Computed lattice parameter a, density and band gap of crystals of space group Pmm2 that contain antimony

Listed: 14 crystals of space group Pmm2 that contain antimony, with their lattice parameter a, density and band gap from PBE+D3(BJ) calculations in CP2K 2026.2. The column of mean atomic mass is derived from the formula alone.

| crystal | a (Å) | density (g/cm³) | band gap (eV) | mean atomic mass (u) |
|---|---|---|---|---|
| GaInSbN | 3.2786 | 6.243 | 0.000 | 80.1 |
| GaBSbAs | 3.8072 | 5.575 | 0.000 | 69.3 |
| AlIn3Sb3N | 4.2721 | 5.566 | 0.000 | 93.8 |
| GaInSbAs | 4.3130 | 5.462 | 0.000 | 95.3 |
| In4SbAs2P | 4.3695 | 5.348 | 0.000 | 95.2 |
| Al2Ga2BiSb3 | 4.3942 | 5.341 | 0.159 | 96.0 |
| AlGaSbN | 3.1877 | 5.232 | 0.000 | 58.1 |
| GaInSbP | 4.2082 | 5.132 | 0.000 | 84.3 |
| AlInSbAs | 4.3082 | 4.883 | 0.186 | 84.6 |
| Al4BiSb3 | 4.3917 | 4.742 | 0.977 | 85.3 |
| Al2In2SbAs2P | 4.2094 | 4.618 | 0.538 | 73.3 |
| Al3InSb4 | 4.4352 | 4.618 | 0.891 | 85.4 |
| Al4Sb3P | 4.2310 | 3.912 | 0.622 | 63.0 |
| Al4SbAs3 | 4.0964 | 3.882 | 0.842 | 56.8 |

Of all entries, Al3InSb4 has the largest lattice parameter a and AlGaSbN the smallest: 4.4352 Å and 3.1877 Å. The mean atomic mass tends to be higher where the lattice parameter a is larger. Counterexample: Al3InSb4 and GaInSbAs. Lattice parameter a: 4.4352 Å and 4.3130 Å. Mean atomic mass: 85.4 u and 95.3 u. So Al3InSb4 has the larger lattice parameter a and yet the lower mean atomic mass. A further counterexample is Al4Sb3P compared with GaInSbN. Its lattice parameter a is larger (4.2310 Å against 3.2786 Å), and its mean atomic mass is nevertheless lower (63.0 u against 80.1 u). Similar lattice parameter a, different mean atomic mass: GaInSbP has 4.2082 Å and 84.3 u, Al4Sb3P has 4.2310 Å and 63.0 u. The 3 crystals that contain nitrogen have a mean lattice parameter a of 3.5795 Å, the others one of 4.2513 Å.